## Densities of states near the Fermi level of crystals of space group P2_1/m that contain silicon, calculated values

For this sheet I ran PBE calculations in SIESTA on 7 crystals of space group P2_1/m that contain silicon. The table gives the resulting densities of states near the Fermi level. The geometries come from a prior relaxation with PBEsol. The column of mean atomic mass needs no calculation, since the formula determines it.

```
crystal   mean atomic mass (u)  DOS within 0.2 eV of the Fermi level (states/eV per atom)
ZrTiSi2                     49                                                      0.288
TiPdSi2                     53                                                      0.331
CoNiSiGe                    55                                                      0.408
NiPdSiGe                    66                                                      0.299
HfTiSi2                     71                                                      0.272
ZrHfSi2                     81                                                      0.235
ZrTaSi2                     82                                                      0.435
```

Among these crystals, the density of states near the Fermi level of ZrTaSi2 is highest, at 0.435 states/eV per atom, while that of ZrHfSi2 is lowest, at 0.235 states/eV per atom. Sorting the crystals by mean atomic mass does not bring their density of states near the Fermi level into any recognisable order. Although ZrHfSi2 and ZrTaSi2 have nearly equal mean atomic masses, 81 u and 82 u, their densities of states near the Fermi level of 0.235 states/eV per atom and 0.435 states/eV per atom are clearly different.